### Minimum optical phonon frequency, band gap, mean nearest-neighbour distance and maximum zone-centre phonon frequency without LO shift for a set of crystals that contain strontium

The values below are calculated, not measured. They give the minimum optical phonon frequency, band gap, mean nearest-neighbour distance and maximum zone-centre phonon frequency without LO shift of 9 crystals that contain strontium, from PBE runs in GPAW 26.7.0.

| crystal | structure | min. optical phonon at Γ (cm⁻¹) | band gap (eV) | mean nearest-neighbour distance (Å) | max. phonon at Γ, no LO shift (cm⁻¹) |
|---|---|---|---|---|---|
| SrMg2N2 | P-3m1 | 132.99 | 1.73 | 2.29 | 476.05 |
| Sr2NF | R-3m | 103.57 | 1.47 | 2.64 | 414.90 |
| Sr3SbN | Pm-3m | 73.90 | 0.32 | 2.82 | 234.29 |
| BaSrGa4 | Pmmm | 65.08 | 0.00 | 2.88 | 208.68 |
| Sr3In | Fm-3m | 52.55 | 0.00 | 3.75 | 112.59 |
| SrAu2 | P6/mmm | 47.00 | 0.00 | 2.99 | 117.14 |
| Sr3HfF10 | Pmmm | 32.02 | 5.08 | 2.33 | 513.95 |
| Sr3Cd | Fm-3m | 28.88 | 0.00 | 3.79 | 110.96 |
| SrMgCl4 | R-3m | -136.15 | 3.80 | 2.71 | 270.21 |

Crystals with a larger mean nearest-neighbour distance mostly have a lower maximum zone-centre phonon frequency without LO shift. There are exceptions. SrMg2N2 and Sr3HfF10 are a counterexample. With 2.33 Å against 2.29 Å, Sr3HfF10 has the larger mean nearest-neighbour distance. But its maximum zone-centre phonon frequency without LO shift is higher: 513.95 cm⁻¹, against 476.05 cm⁻¹ for SrMg2N2. Sr3Cd has the largest mean nearest-neighbour distance in the table, 3.79 Å. SrMg2N2 has the smallest, 2.29 Å.

Look for negative numbers in the frequency column. Each one is an imaginary frequency. A structure with such a frequency is not stable in this form.